We calculate the maximum atomic spin moment, degree of spin polarisation near the Fermi level and density of states near the Fermi level of 11 crystals of space group P4/mmm with r2SCAN in the unnamed code, and the following table reports the results. The crystal structures used here come from an earlier relaxation with PBEsol. We derive the mean atomic mass from the formula alone, not from the calculations.

| crystal | max. spin moment of an atom (μB) | degree of spin polarisation (%) | DOS within 0.2 eV of the Fermi level (states/eV per atom) | mean atomic mass (u) |
|---|---|---|---|---|
| Sr2ZrRuO6 | 1.12 | 99.99 | 0.17 | 46.4 |
| Fe2Mo2N | 1.69 | 1.53 | 0.83 | 63.5 |
| Al2Co6C | 1.59 | 14.36 | 0.61 | 46.6 |
| Fe4CoPd5 | 3.21 | 59.58 | 0.63 | 81.4 |
| FeCo2Ni | 2.92 | 60.41 | 0.70 | 58.1 |
| VZn2Ge | 1.59 | 46.74 | 0.55 | 63.6 |
| Al2Fe6C | 2.57 | 12.87 | 0.62 | 44.6 |
| CoCuAg2 | 2.06 | 33.85 | 0.42 | 84.6 |
| Fe6AuPt | 2.98 | 72.75 | 0.95 | 90.9 |
| Al2Ni3 | 0.46 | 18.99 | 0.58 | 46.0 |
| MgCoPb2O4 | 0.44 | 18.14 | 0.27 | 70.2 |

On the whole, the maximum atomic spin moment grows with the density of states near the Fermi level, although the trend admits exceptions. Compare Al2Co6C with CoCuAg2. The density of states near the Fermi level of Al2Co6C is higher (0.61 states/eV per atom against 0.42 states/eV per atom), while its maximum atomic spin moment is smaller (1.59 μB against 2.06 μB).

For the maximum atomic spin moment, Fe4CoPd5 marks the upper end of the table at 3.21 μB, and MgCoPb2O4 marks the lower end at 0.44 μB. For the 5 crystals that contain iron, the maximum atomic spin moment averages 2.67 μB. The remaining crystals average 1.21 μB.